**Progress table: Debye temperature, Poisson's ratio, bulk modulus and Young's modulus of crystals of space group Pm-3m**

So far I have finished 17 crystals of space group Pm-3m. The table shows their Debye temperature, Poisson's ratio, bulk modulus and Young's modulus, all calculated with PBEsol in VASP 6.6.1.

\begin{tabular}{lrrrr}
\hline
crystal & elastic Debye temperature (K) & Poisson's ratio & bulk modulus (GPa) & Young's modulus (GPa) \\
\hline
SrSn3Te4 & 205 & 0.28 & 44.73 & 60.34 \\
Rb4BrCl3 & 163 & 0.28 & 15.82 & 20.46 \\
Sr4Se3O & 292 & 0.23 & 49.71 & 80.34 \\
Mg8GeSn3 & 327 & 0.24 & 45.55 & 71.93 \\
K4HCl3 & 249 & 0.26 & 17.90 & 25.47 \\
Cr3InN & 574 & 0.28 & 243.36 & 320.69 \\
La3ScAs4 & 297 & 0.25 & 72.81 & 107.16 \\
Ti3AuC & 517 & 0.24 & 185.01 & 293.45 \\
Y3ScS4 & 399 & 0.30 & 104.32 & 126.75 \\
ScCo3C & 584 & 0.30 & 235.28 & 282.78 \\
Ca3ZnSe4 & 312 & 0.25 & 54.97 & 80.96 \\
CsRb3Br4 & 131 & 0.29 & 13.58 & 16.95 \\
SnPb3Se4 & 212 & 0.27 & 54.69 & 75.48 \\
RbAg3Br4 & 150 & 0.37 & 35.50 & 27.76 \\
MgFe3O4 & 547 & 0.34 & 190.67 & 179.63 \\
Ba3CdF8 & 264 & 0.36 & 71.10 & 60.93 \\
Ca4Te3S & 279 & 0.24 & 43.70 & 68.77 \\
\hline
\end{tabular}

ScCo3C comes out with the highest Debye temperature in the table, 584 K, while the lowest Debye temperature, 131 K, belongs to CsRb3Br4. On the whole, a higher Young's modulus is mostly found in the crystals whose Debye temperature is higher. I note an exception in Mg8GeSn3 compared with Sr4Se3O: its Debye temperature is higher (327 K versus 292 K), while its Young's modulus is lower (71.93 GPa versus 80.34 GPa).